Crystals of space group Amm2: bulk modulus and mean nearest-neighbour distance

We ran CHGNet 0.3.0 calculations in the chgnet package for 13 crystals of space group Amm2. The table shows the resulting bulk modulus and mean nearest-neighbour distance. The column for mean atomic mass comes from the formula alone.

| crystal | bulk modulus (GPa) | mean atomic mass (u) | mean nearest-neighbour distance (Å) |
|---|---|---|---|
| LaLu2AlO6 | 146 | 61 | 2.11 |
| LaLu2FeO6 | 152 | 64 | 2.14 |
| RuWO5 | 170 | 52 | 1.91 |
| Mn2SeSO8 | 41 | 29 | 1.67 |
| LiTiWO5 | 81 | 40 | 1.89 |
| Ba2NbFeO6 | 118 | 52 | 2.16 |
| TaWO5 | 166 | 64 | 1.93 |
| NaLiMg2V2O8 | 72 | 22 | 1.84 |
| VIn2PO8 | 65 | 37 | 1.72 |
| Si5Ge3 | 64 | 45 | 2.39 |
| Mg2CrSO8 | 49 | 22 | 1.65 |
| Mg2CrSeO8 | 50 | 26 | 1.73 |
| NaHf2FeO6 | 133 | 53 | 2.02 |

Where the bulk modulus is higher, the mean atomic mass is usually higher too. RuWO5 and LaLu2AlO6 go against this tendency. RuWO5 has the higher bulk modulus (170 GPa against 146 GPa), but its mean atomic mass is lower (52 u against 61 u). Of all entries, RuWO5 has the highest bulk modulus, 170 GPa. Mn2SeSO8 has the lowest one, 41 GPa. Among the entries, 3 contain magnesium. Their bulk modulus averages 57 GPa, while the other crystals average 114 GPa.